The table below lists the degrees of spin polarisation near the Fermi level of 16 crystals that contain cobalt, as calculated with AM05 in SIESTA 5.4.2. Relaxation of the crystal structures was carried out in advance with PBE. It should be kept in mind that the mean atomic mass is determined by the formula, not by the calculations.

```
crystal,structure,mean atomic mass (u),degree of spin polarisation (%)
Co3W,P6_3/mmc,90.2,0.43
Al2CoCu,P4/mmm,44.1,2.57
Fe4Co,I4/mmm,56.5,16.04
CoRh,R-3m,80.9,25.76
Al2CoCu,R3m,44.1,48.10
In2CoAu6Pd,P3m1,157.7,53.52
FeCoPt2,I-4m2,126.2,56.65
MnCoNi6,Pmm2,58.3,59.39
Fe2CoNi,P2/m,57.3,67.99
FeCoNi2,I-4m2,58.0,68.18
MnGaCo2,Heusler,60.6,68.52
CoPd3,Cu3Au type,94.5,69.77
Fe2CoNi,P4/mmm,57.3,73.59
BaLaCo2O6,P4/mmm,49.0,76.01
Co3Cu5,P-6m2,61.8,76.35
MnCo2Ge,Heusler,61.4,92.34
```

MnCo2Ge stands at the upper end of the range, with a degree of spin polarisation near the Fermi level of 92.34 %, and Co3W at the lower end, with 0.43 %. The table offers no clear connection between the degree of spin polarisation near the Fermi level of a crystal and its mean atomic mass.